**Table of minimum optical phonon frequency, density and bulk modulus for crystals that contain nickel**

Below are 10 crystals that contain nickel. Their minimum optical phonon frequency, density and bulk modulus come from calculations with SevenNet-0 in SevenNet.

| crystal | min. optical phonon at Γ (cm⁻¹) | density (g/cm³) | bulk modulus (GPa) |
|---|---|---|---|
| Ni2PtRu3 (Cmmm) | 14 | 12.856 | 231.8 |
| In7Ni4Sb (R3m) | 35 | 8.016 | 76.8 |
| Ni4Si3Ge (Pmc2_1) | 68 | 6.475 | 156.2 |
| Ni2PdPt (P2/m) | 46 | 12.884 | 199.6 |
| ZrNiSi2 (Pmn2_1) | 105 | 5.929 | 147.8 |
| In2NiAgPd (P3m1) | 66 | 9.015 | 92.8 |
| Fe2Ni2Pt3Rh (Cmmm) | 56 | 14.335 | 176.1 |
| NiPdSiGe (Pmc2_1) | 75 | 7.738 | 151.3 |
| Ni4Pt4Si7Ge (Pm) | 51 | 9.496 | 162.6 |
| MnCoNi5Pt (Pmmm) | 86 | 10.722 | 191.7 |

In the table, the density ranges from 5.929 g/cm³ for ZrNiSi2 to 14.335 g/cm³ for Fe2Ni2Pt3Rh. So Fe2Ni2Pt3Rh has the highest density and ZrNiSi2 the lowest density. In most cases, a higher bulk modulus goes with a higher density. There may be exceptions. Ni4Si3Ge does not fit the trend when compared with In2NiAgPd. It has the higher bulk modulus of the two (156.2 GPa and 92.8 GPa). However, its density is lower (6.475 g/cm³ and 9.015 g/cm³). The same happens with Ni2PtRu3 and Fe2Ni2Pt3Rh. Ni2PtRu3 has a higher bulk modulus than Fe2Ni2Pt3Rh, 231.8 GPa compared with 176.1 GPa. Its density is lower, though: 12.856 g/cm³ compared with 14.335 g/cm³. We split the table into two groups. The 5 crystals that contain platinum have a mean density of 12.059 g/cm³. The others average 7.435 g/cm³.